Calculated bulk modulus, band gap and effective electron mass of crystals of space group Pmn2_1

For each of 11 crystals of space group Pmn2_1, the workflow calculated the bulk modulus, band gap and effective electron mass with PBE, using the unnamed plane-wave code. The results are collected in the following table.

| crystal | bulk modulus (GPa) | band gap (eV) | electron mass (mₑ) |
|---|---|---|---|
| MgAu2SiS4 | 12.3 | 1.771 | 0.54 |
| LiAgCl2 | 24.1 | 2.387 | 0.44 |
| PbSO4 | 31.1 | 4.064 | 0.80 |
| LiAgH2 | 44.0 | 1.747 | 0.58 |
| GaAlSb2 | 47.2 | 0.452 | 0.03 |
| MgAg2SiS4 | 54.9 | 1.581 | 0.23 |
| Si2SnC | 99.7 | 0.342 | 0.32 |
| FeTeS | 113.8 | 0.322 | 1.40 |
| TiWO5 | 125.6 | 1.234 | 0.84 |
| OsSbP | 159.2 | 0.347 | 0.65 |
| OsAsP | 184.7 | 0.734 | 0.80 |

Among all entries, OsAsP shows the highest bulk modulus and MgAu2SiS4 the lowest bulk modulus, with values of 184.7 GPa and 12.3 GPa respectively. The two properties tend to move in opposite directions: where the band gap is larger, the bulk modulus is usually lower. One exception is OsAsP compared with Si2SnC. Although the band gap of OsAsP is larger, at 0.734 eV against 0.342 eV, its bulk modulus of 184.7 GPa is higher than the 99.7 GPa of Si2SnC. A mean bulk modulus of 41.0 GPa is found for the 3 crystals that contain silver, and one of 96.7 GPa for the remaining crystals.